We use VASP to calculate, with LDA, the band gap and effective electron mass of 6 crystals that contain chlorine. The table collects the results. All structures here are relaxed beforehand with r2SCAN. The mean atomic mass does not come from the calculations. It follows from the formula.

```
crystal,structure,band gap (eV),electron mass (mₑ),mean atomic mass (u)
CsTlCl3,Fm-3m,0.89,0.29,88.73
Cs2Cd2Br5Cl,I4/mmm,0.61,0.14,92.56
CsCdCl3,cubic perovskite,1.47,0.22,70.33
PbCl2,P4_2/mnm,2.82,0.59,92.70
CsCdBr2Cl,P4/mmm,0.73,0.16,88.12
CsCdBrCl2,P4/mmm,1.04,0.19,79.22
```

PbCl2 has the largest effective electron mass in the table, 0.59 mₑ, and Cs2Cd2Br5Cl has the smallest effective electron mass, 0.14 mₑ. Crystals with a larger band gap mostly have a larger effective electron mass as well. CsCdCl3 and CsTlCl3 break the tendency. The band gap is larger for CsCdCl3 (1.47 eV, against 0.89 eV), while the effective electron mass is smaller for CsCdCl3 (0.22 mₑ, against 0.29 mₑ). If we take the 3 crystals that contain bromine, their effective electron mass averages 0.16 mₑ. The rest average 0.37 mₑ.

Measured band gaps are usually larger than those that LDA gives.